For 15 crystals that contain selenium, the table gives the band gaps as calculated with rSCAN in VASP 6.6.1. Prior to these calculations, the structures were relaxed with PBEsol. Unlike the other columns, the mean atomic mass follows directly from the formula.

```
crystal               band gap (eV)  mean atomic mass (u)
ZnCd3Se4 (Cm)                   1.2                 89.81
Hg4Se3S (P-43m)                 0.0                133.92
Ge6Te3Se2S (C2/m)               0.1                 84.05
Tl2SnSe3 (P-1)                  0.8                127.40
HgPb3Te3Se (Amm2)               0.2                160.50
MgCdSe2 (Pmn2_1)                1.9                 73.66
Hg2SeS (R3m)                    0.0                128.05
GePb4Te4Se (R3m)                0.6                149.08
TaSbSe5 (I4mm)                  0.0                 99.65
Zn5Se2S3 (R3m)                  2.2                 58.10
GaAgSeS (I2_12_12_1)            1.2                 72.16
Ge4SnTe3Se2 (Cm)                0.2                 95.00
GaAgSe2 (I-42d)                 0.7                 83.88
Mg3ZnCd2Se3S3 (P31m)            2.2                 58.02
Mg2Zn2CdSe5 (R3m)               1.6                 68.66
```

The mean band gap is 1.9 eV for the 3 crystals that contain magnesium and 0.6 eV for the others. As a tendency, a lower mean atomic mass is found together with a larger band gap. Compared with Ge6Te3Se2S, Tl2SnSe3 has the larger band gap (0.8 eV against 0.1 eV), yet its mean atomic mass is higher, at 127.40 u against 84.05 u.